What follows are calculated minimum direct gap and density for 10 crystals of space group P6_3mc. I did the calculations in Quantum ESPRESSO at the PBE level.

```
crystal   minimum direct gap (eV)  density (g/cm³)
Mg2SiO4                       2.8            3.037
Ba3AlPO7                      3.4            4.402
Ba3GaPO7                      3.3            4.640
Ba3BPO7                       3.4            4.679
CdHOF                         2.2            4.724
CdHBrO                        1.6            4.974
ZrC                           0.7            5.228
CdSe                          0.5            5.321
ZnHgS2                        0.4            5.867
SiPbC2                        0.6            7.506
```

Of all the crystals here, SiPbC2 has the highest density, 7.506 g/cm³, and Mg2SiO4 the lowest density, 3.037 g/cm³. There is a loose tendency for crystals with a larger minimum direct gap to have a lower density.

I'd point out Ba3BPO7 and Mg2SiO4 as a counterexample. Ba3BPO7 has a minimum direct gap of 3.4 eV and Mg2SiO4 one of 2.8 eV, while their densities are 4.679 g/cm³ and 3.037 g/cm³, so the density of Ba3BPO7 is higher. For the 6 crystals that contain oxygen I get a mean density of 4.409 g/cm³, against 5.981 g/cm³ for all the others. For the series Ba3BPO7 4.679 g/cm³, Ba3AlPO7 4.402 g/cm³, Ba3GaPO7 4.640 g/cm³, the density changes direction along the group.